Calculated mean nearest-neighbour distance and density of states near the Fermi level of crystals of two elements

In this section we turn to 9 crystals of two elements, whose mean nearest-neighbour distance and density of states near the Fermi level were calculated with r2SCAN+rVV10 using the unnamed code and are set out in the table below.

| crystal | structure | mean nearest-neighbour distance (Å) | DOS within 0.2 eV of the Fermi level (states/eV per atom) |
|---|---|---|---|
| AlAg2 | Cmcm | 2.7688 | 0.3 |
| Au3Pd | Cu3Au type | 2.8607 | 0.3 |
| NbO | Pm-3m | 2.1045 | 0.3 |
| Cu8W | I4/mmm | 2.4573 | 0.4 |
| In4Te3 | R-3m | 3.0622 | 0.5 |
| TaRe | Cmmm | 2.7248 | 0.5 |
| Ni3Mo | Pmmn | 2.4741 | 0.7 |
| Al3Co2 | P-3m1 | 2.3974 | 0.8 |
| PtRu2 | P-62m | 2.6729 | 1.2 |

In this table the mean nearest-neighbour distance does not follow the density of states near the Fermi level in any evident manner. Of the crystals listed, In4Te3 has the largest mean nearest-neighbour distance, 3.0622 Å, and NbO the smallest, at 2.1045 Å.